## Table of elastic constant C44, elastic constant C13, formation energy and shear modulus for crystals that contain oxygen

Here are 14 crystals that contain oxygen. The elastic constant C44, elastic constant C13, formation energy and shear modulus in each row come from SevenNet-l3i5 calculations run in SevenNet 0.13.0.

```json
[
  {"crystal": "SrGa2Ge2O8 (P-3)", "C44 (GPa)": 24.18, "C13 (GPa)": 46.9, "formation energy (eV/atom)": -2.002, "shear modulus (GPa)": 29.73},
  {"crystal": "Ce2LuYO6 (P3m1)", "C44 (GPa)": 63.09, "C13 (GPa)": 80.3, "formation energy (eV/atom)": -3.391, "shear modulus (GPa)": 33.20},
  {"crystal": "CuScO2 (R-3m)", "C44 (GPa)": 17.36, "C13 (GPa)": 96.6, "formation energy (eV/atom)": -2.375, "shear modulus (GPa)": 39.51},
  {"crystal": "Ga3InCu4O8 (P-3m1)", "C44 (GPa)": 28.70, "C13 (GPa)": 108.7, "formation energy (eV/atom)": -1.251, "shear modulus (GPa)": 49.10},
  {"crystal": "ScHfTiCuO6 (R3)", "C44 (GPa)": 40.60, "C13 (GPa)": 84.3, "formation energy (eV/atom)": -2.816, "shear modulus (GPa)": 50.39},
  {"crystal": "CsZr2BiO6 (P4/mmm)", "C44 (GPa)": 50.95, "C13 (GPa)": 81.7, "formation energy (eV/atom)": -2.399, "shear modulus (GPa)": 66.23},
  {"crystal": "NaLaZr2O6 (P4/mmm)", "C44 (GPa)": 48.12, "C13 (GPa)": 100.6, "formation energy (eV/atom)": -3.086, "shear modulus (GPa)": 68.25},
  {"crystal": "Lu2AlGaO6 (R3)", "C44 (GPa)": 75.41, "C13 (GPa)": 109.6, "formation energy (eV/atom)": -2.973, "shear modulus (GPa)": 69.72},
  {"crystal": "YAlO3 (R32)", "C44 (GPa)": 67.42, "C13 (GPa)": 104.6, "formation energy (eV/atom)": -3.080, "shear modulus (GPa)": 70.84},
  {"crystal": "CaHf2PbO6 (P4/mmm)", "C44 (GPa)": 61.21, "C13 (GPa)": 83.2, "formation energy (eV/atom)": -2.898, "shear modulus (GPa)": 83.21},
  {"crystal": "Gd2TiAlO6 (P4/mmm)", "C44 (GPa)": 73.14, "C13 (GPa)": 118.3, "formation energy (eV/atom)": -3.105, "shear modulus (GPa)": 84.67},
  {"crystal": "Ba3TiSn2O9 (P-3m1)", "C44 (GPa)": 89.36, "C13 (GPa)": 82.2, "formation energy (eV/atom)": -2.492, "shear modulus (GPa)": 92.43},
  {"crystal": "TaPbNO2 (P4/mmm)", "C44 (GPa)": 88.96, "C13 (GPa)": 107.1, "formation energy (eV/atom)": -1.552, "shear modulus (GPa)": 101.80},
  {"crystal": "BaTaNO2 (P4/mmm)", "C44 (GPa)": 110.03, "C13 (GPa)": 89.8, "formation energy (eV/atom)": -2.313, "shear modulus (GPa)": 113.65}
]
```

- Crystals with a higher elastic constant C44 mostly have a higher shear modulus too.
- Ce2LuYO6 and ScHfTiCuO6 go against this. Ce2LuYO6 has the higher elastic constant C44, 63.09 GPa to 40.60 GPa, while its shear modulus of 33.20 GPa is lower than the 50.39 GPa of ScHfTiCuO6.
- Of the crystals here, 3 contain copper. The shear modulus averages 46.33 GPa among them and 73.98 GPa among the rest.